**Films with (110) faces: minimum direct gap and surface energy**

For 10 films with (110) faces, we calculated the minimum direct gap and surface energy with PBE, running Quantum ESPRESSO. Here is what came out.

| crystal | crystal structure | film | minimum direct gap (eV) | surface energy (J/m²) |
|---|---|---|---|---|
| AlInSbAs(110) | P222_1 | 13.1 Å | 0.831 | 0.42 |
| GeSnSe2(110) | Cmc2_1 | 8.3 Å | 0.844 | 0.16 |
| LaH3(110) | Fm-3m | 5.9 Å | 1.073 | 0.81 |
| Sc2AlN3(110) | I4/mmm | 4.4 Å | 1.131 | 1.03 |
| LiInTe2(110) | I-42d | 6.9 Å | 1.654 | 0.29 |
| AlP(110) | zinc blende | 11.7 Å | 1.718 | 0.90 |
| Ba2CaMoO6(110) | Fm-3m | 9.0 Å | 1.945 | 0.87 |
| TiO2(110) | C2/m | 7.2 Å | 2.937 | 0.53 |
| BN(110) | zinc blende | 10.3 Å | 3.029 | 2.77 |
| ZrSiO4(110) | I4_1/amd | 7.1 Å | 4.222 | 1.12 |

At the top end of the minimum direct gap column is ZrSiO4(110) (4.222 eV), and at the bottom end is AlInSbAs(110) (0.831 eV). As a rough rule here, the higher the surface energy, the larger the minimum direct gap. A case that breaks the pattern is Sc2AlN3(110) next to TiO2(110). Its surface energy is higher, 1.03 J/m² compared with 0.53 J/m², and still its minimum direct gap is smaller, 1.131 eV compared with 2.937 eV. The mean minimum direct gap is 3.035 eV among the 3 crystals that contain oxygen and 1.469 eV among those that don't.